The following 7 films with (010) faces are shown with electron affinity and band gap. The calculations used PBEsol and were run in the unnamed code.

\begin{tabular}{lrrrr}
\hline
crystal & crystal structure & film & electron affinity (eV) & band gap (eV) \\
\hline
Sn2S3(010) & Pnma & 5.7 Å & 4.3 & 1.579 \\
Cd3HgGe4N8(010) & – & 14 Å, Hg at the surface & 4.9 & 0.971 \\
ZnGaAgSe3(010) & Cm & 8.0 Å & 4.1 & 1.516 \\
ZnCd3HgTe5(010) & Cm & 4.5 Å & 3.4 & 1.855 \\
Na2PbO2(010) & P2\_12\_12\_1 & 13.5 Å & 1.8 & 2.160 \\
Y2Hf2O7(010) & C2/m & 9.4 Å & 2.2 & 3.589 \\
Ba2LaTaO6(010) & C2/m & 9.1 Å & 2.9 & 2.197 \\
\hline
\end{tabular}

- Most pairs of crystals follow one pattern. The one with the larger electron affinity has the smaller band gap.
- This does not hold for Sn2S3(010) and ZnGaAgSe3(010). Sn2S3(010) has the larger electron affinity of the two, 4.3 eV against 4.1 eV. Its band gap of 1.579 eV is larger than the 1.516 eV of ZnGaAgSe3(010).
- The mean band gap is 2.649 eV for the 3 crystals that contain oxygen and 1.480 eV for the rest.
- At 3.589 eV, the band gap of Y2Hf2O7(010) is the largest here. The band gap of Cd3HgGe4N8(010), 0.971 eV, is the smallest.